# Fermi velocities of crystals of two elements from calculation

The following table reports calculated Fermi velocities for 13 crystals of two elements, obtained with PBE in Elk. The crystal structures used in these calculations had been relaxed beforehand with PBEsol. The mean atomic mass listed in the table is not a calculated quantity but follows directly from the chemical formula.

```
crystal,structure,mean Fermi velocity (×10⁵ m/s),mean atomic mass (u)
AlP,NiAs type,5.77,28.98
NiMo,R-3m,4.19,77.32
BaHg,CsCl type,6.75,168.96
TaC,P6_3/mmc,6.36,96.48
AlRh,CsCl type,5.11,64.95
VN,NiAs type,2.79,32.47
Al2Ru,P4/mmm,8.19,51.68
GaGe,zinc blende,7.64,71.18
CeMg,CsCl type,0.96,82.21
NiH,rock salt,4.27,29.85
LuBr2,fluorite,3.54,111.59
CaSi2,R-3m,4.05,32.08
LiAs,NiAs type,6.10,40.93
```

Values of the Fermi velocity span the interval between 0.96 ×10⁵ m/s, found for CeMg, and 8.19 ×10⁵ m/s, found for Al2Ru. The Fermi velocity and the mean atomic mass vary largely independently of one another in the present data.